## Results for films with (100) faces: minimum direct gap and ionisation energy

For each of 20 films with (100) faces, the workflow calculated the minimum direct gap and ionisation energy with PBE, using Quantum ESPRESSO 7.5. The results are collected in the following table.

| crystal | crystal structure | film | minimum direct gap (eV) | ionisation energy (eV) |
|---|---|---|---|---|
| Al2PN(100) | P-4m2 | 5.3 Å | 0.936 | 4.6 |
| Sn2SeS(100) | Pmn2_1 | 6.2 Å | 0.961 | 5.1 |
| GaIn2N3(100) | Cmc2_1 | 10.4 Å | 0.503 | 5.2 |
| Al2Ga3As3P2(100) | Imm2 | 8.0 Å | 1.229 | 5.3 |
| GaIn2As2N(100) | Imm2 | 3.9 Å | 1.630 | 5.3 |
| Al6Sb2AsP3(100) | C2 | 6.1 Å | 0.555 | 5.3 |
| Ga4AsP2N(100) | – | 8 Å, N at the surface | 1.329 | 5.4 |
| Al4Ga2As3P3(100) | – | 8 Å, P at the surface | 1.546 | 5.4 |
| Al2AsP(100) | P-4m2 | 13.9 Å | 1.262 | 5.4 |
| Zn4HgTeSe4(100) | Imm2 | 4.2 Å | 1.652 | 5.5 |
| Hf2SeO3(100) | – | 10 Å, Se at the surface | 0.990 | 5.7 |
| Al4GaP5(100) | I-4m2 | 7.8 Å | 1.759 | 5.7 |
| Ag2IBr(100) | P4/nmm | 8.6 Å | 1.454 | 5.7 |
| InBiO3(100) | Pnma | 9.1 Å | 1.861 | 5.8 |
| Si3S2O4(100) | – | 8 Å, S at the surface | 4.655 | 6.6 |
| YTaO4(100) | P2_1 | 15.5 Å | 3.083 | 6.8 |
| AlGaO3(100) | – | 12 Å, Al at the surface | 3.006 | 6.8 |
| HfO2(100) | P4_2/mnm | 4.9 Å | 4.339 | 7.7 |
| TiO2(100) | P4_2/mnm | 9.3 Å | 2.441 | 7.7 |
| WO3(100) | P4/ncc | 13.4 Å | 1.085 | 8.6 |

In general, a higher ionisation energy goes along with a larger minimum direct gap in these crystals, with some exceptions. Not every pair fits the tendency. The ionisation energy of WO3(100) (8.6 eV) is higher than that of Al4GaP5(100) (5.7 eV), but the minimum direct gap of WO3(100), 1.085 eV, is smaller than the 1.759 eV found for Al4GaP5(100). For the 8 entries that contain oxygen, the minimum direct gap averages 2.683 eV, compared with 1.235 eV for all other entries. The largest minimum direct gap in this set belongs to Si3S2O4(100) (4.655 eV), and the smallest minimum direct gap belongs to GaIn2N3(100) (0.503 eV).